### Calculated Fermi velocity, formation energy, density and mean nearest-neighbour distance of crystals of three elements

The following table gives calculated values of Fermi velocity, formation energy, density and mean nearest-neighbour distance for 9 crystals of three elements. All values were obtained with PW91 in Quantum ESPRESSO 7.5.

```
crystal            mean Fermi velocity (×10⁵ m/s)  formation energy (eV/atom)  density (g/cm³)  mean nearest-neighbour distance (Å)
TaNbC2 (P-6m2)                              3.279                       -0.23             10.6                               2.2735
TiVSi2 (Pmmm)                               3.680                       -0.38              4.6                               2.5531
ZrTaC2 (P-6m2)                              4.165                       -0.69             10.2                               2.2702
TiNbSi2 (Pmmm)                              4.796                       -0.42              5.3                               2.6011
TiTaSi2 (Pmmm)                              5.285                       -0.36              7.7                               2.5979
ZrHfC2 (P-6m2)                              6.163                       -0.80              9.5                               2.3336
Li2AlRh (F-43m)                             7.729                       -0.50              4.4                               2.5997
LiAg2Ge (Heusler)                           9.872                       -0.17              7.4                               2.7871
ZnAg2Ge (Heusler)                          10.050                        0.15              8.4                               2.8372
```

ZnAg2Ge stands at the upper end of the range, with a Fermi velocity of 10.050 ×10⁵ m/s, and TaNbC2 at the lower end, with 3.279 ×10⁵ m/s. A larger mean nearest-neighbour distance is, for the most part, accompanied by a higher Fermi velocity. One departure concerns TiNbSi2 and ZrHfC2. With a mean nearest-neighbour distance of 2.6011 Å, TiNbSi2 exceeds ZrHfC2 (2.3336 Å), while its Fermi velocity, at 4.796 ×10⁵ m/s, is lower than that of ZrHfC2, at 6.163 ×10⁵ m/s.